**Computed electron affinity, minimum direct gap and ionisation energy for films with (0001) faces**

For 9 films with (0001) faces, the electron affinity, minimum direct gap and ionisation energy were calculated with RPBE using GPAW 26.7.0 and are given below. The geometries were taken from an earlier relaxation with PBE.

| crystal | crystal structure | film | electron affinity (eV) | minimum direct gap (eV) | ionisation energy (eV) |
|---|---|---|---|---|---|
| Si3N4(0001) | P6_3/m | 7.3 Å | 3.664 | 1.791 | 5.46 |
| CaMg2Sb2(0001) | P-3m1 | 7.6 Å | 2.481 | 1.666 | 4.01 |
| In2O3(0001) | R-3c | 9.8 Å | 4.938 | 1.421 | 6.36 |
| Ge15As2N18(0001) | – | 8 Å, As at the surface | 4.318 | 0.971 | 5.21 |
| Ge15P2N18(0001) | – | 8 Å, P at the surface | 4.487 | 0.971 | 5.44 |
| Ge15Sb2N18(0001) | – | 8 Å, Sb at the surface | 4.066 | 0.758 | 4.82 |
| Ge3N4(0001) | – | 8 Å, N at the surface | 4.957 | 0.689 | 5.65 |
| Sn(0001) | P6_3/mmc | 3.8 Å, H-capped | 4.213 | 0.586 | 4.80 |
| SiSn(0001) | P-6m2 | 21.1 Å, H-capped | 3.939 | 0.272 | 4.21 |

In this set, CaMg2Sb2(0001) has the smallest electron affinity, 2.481 eV, and Ge3N4(0001) the largest, 4.957 eV. In general, the ionisation energy is higher where the electron affinity is larger. Sn(0001) does not follow this tendency: its electron affinity is larger than that of Si3N4(0001) (4.213 eV compared with 3.664 eV), yet its ionisation energy is lower (4.80 eV compared with 5.46 eV).